The maximum atomic spin moment and gap between filled and empty levels shown for these 21 point defects in crystals that contain oxygen are calculated values, obtained with HSE06 in VASP. The structures themselves come from an earlier relaxation with r2SCAN.

```json
[
  {"crystal": "LiNbO3", "crystal structure": "R-3", "defect": "Ru-doped, cell of 40 atoms", "max. spin moment of an atom (μB)": 2.06, "gap between filled and empty levels (eV)": 3.106},
  {"crystal": "YCuO2", "crystal structure": "R-3m", "defect": "Co-doped, cell of 28 atoms", "max. spin moment of an atom (μB)": 2.03, "gap between filled and empty levels (eV)": 2.977},
  {"crystal": "SiO2", "crystal structure": "P4_2/mnm", "defect": "N-doped, cell of 24 atoms", "max. spin moment of an atom (μB)": 0.60, "gap between filled and empty levels (eV)": 2.950},
  {"crystal": "GeO2", "crystal structure": "P4_12_12", "defect": "Ge vacancy, cell of 23 atoms", "max. spin moment of an atom (μB)": 0.88, "gap between filled and empty levels (eV)": 2.713},
  {"crystal": "Mg5ZnO6", "crystal structure": "C2/m", "defect": "20% Cu", "max. spin moment of an atom (μB)": 0.74, "gap between filled and empty levels (eV)": 2.572},
  {"crystal": "Ba6Ni5O15", "crystal structure": "R32", "defect": "Pd-doped, cell of 26 atoms", "max. spin moment of an atom (μB)": 1.70, "gap between filled and empty levels (eV)": 2.437},
  {"crystal": "LiCrO2", "crystal structure": "R-3m", "defect": "N-doped, cell of 28 atoms", "max. spin moment of an atom (μB)": 2.87, "gap between filled and empty levels (eV)": 2.162},
  {"crystal": "YTaO4", "crystal structure": "P2/c", "defect": "Mo-doped, cell of 24 atoms", "max. spin moment of an atom (μB)": 0.82, "gap between filled and empty levels (eV)": 2.074},
  {"crystal": "Mg2V2O7", "crystal structure": "P-1", "defect": "7.14% As", "max. spin moment of an atom (μB)": 0.93, "gap between filled and empty levels (eV)": 1.991},
  {"crystal": "LiLa2FeO6", "crystal structure": "R-3", "defect": "Li interstitial, cell of 41 atoms", "max. spin moment of an atom (μB)": 2.79, "gap between filled and empty levels (eV)": 1.900},
  {"crystal": "LaTaO4", "crystal structure": "Cmc2_1", "defect": "Ba-doped, cell of 24 atoms", "max. spin moment of an atom (μB)": 0.55, "gap between filled and empty levels (eV)": 1.361},
  {"crystal": "ScAsO4", "crystal structure": "I4_1/amd", "defect": "25% Si", "max. spin moment of an atom (μB)": 0.22, "gap between filled and empty levels (eV)": 0.827},
  {"crystal": "La2O3", "crystal structure": "P-3m1", "defect": "11.1% Si", "max. spin moment of an atom (μB)": 0.49, "gap between filled and empty levels (eV)": 0.589},
  {"crystal": "HfSiO4", "crystal structure": "I4_1/amd", "defect": "16.7% Al", "max. spin moment of an atom (μB)": 0.18, "gap between filled and empty levels (eV)": 0.414},
  {"crystal": "In2CdO4", "crystal structure": "spinel", "defect": "6.25% Mg", "max. spin moment of an atom (μB)": 0.11, "gap between filled and empty levels (eV)": 0.220},
  {"crystal": "CaSnO3", "crystal structure": "R-3", "defect": "25% Ga", "max. spin moment of an atom (μB)": 0.20, "gap between filled and empty levels (eV)": 0.059},
  {"crystal": "CaO", "crystal structure": "rock salt", "defect": "12.5% Ge", "max. spin moment of an atom (μB)": 0.75, "gap between filled and empty levels (eV)": 0.000},
  {"crystal": "LiTaO3", "crystal structure": "R3c", "defect": "Cd-doped, cell of 40 atoms", "max. spin moment of an atom (μB)": 0.40, "gap between filled and empty levels (eV)": 0.000},
  {"crystal": "ZnO", "crystal structure": "zinc blende", "defect": "As-doped, cell of 32 atoms", "max. spin moment of an atom (μB)": 0.30, "gap between filled and empty levels (eV)": 0.000},
  {"crystal": "InCuO2", "crystal structure": "R-3m", "defect": "Zn-doped, cell of 28 atoms", "max. spin moment of an atom (μB)": 0.19, "gap between filled and empty levels (eV)": 0.000},
  {"crystal": "Y2O3", "crystal structure": "Ia-3", "defect": "Ba-doped, cell of 40 atoms", "max. spin moment of an atom (μB)": 0.09, "gap between filled and empty levels (eV)": 0.000}
]
```

A larger gap between filled and empty levels generally goes with a larger maximum atomic spin moment here, although individual crystals may not follow it. The rule does not hold for every pair. N-doped SiO2 has a larger gap between filled and empty levels than the Li interstitial in LiLa2FeO6 (2.950 eV against 1.900 eV), yet a smaller maximum atomic spin moment (0.60 μB against 2.79 μB).

ScAsO4 with 25% Si and CaO with 12.5% Ge break the pattern as well. At 0.827 eV, ScAsO4 with 25% Si has the larger gap between filled and empty levels of the two, compared with 0.000 eV for CaO with 12.5% Ge, and its maximum atomic spin moment is nevertheless smaller, at 0.22 μB against 0.75 μB. Ba-doped Y2O3 has the smallest maximum atomic spin moment in the set, 0.09 μB, while that of N-doped LiCrO2 is the largest, at 2.87 μB.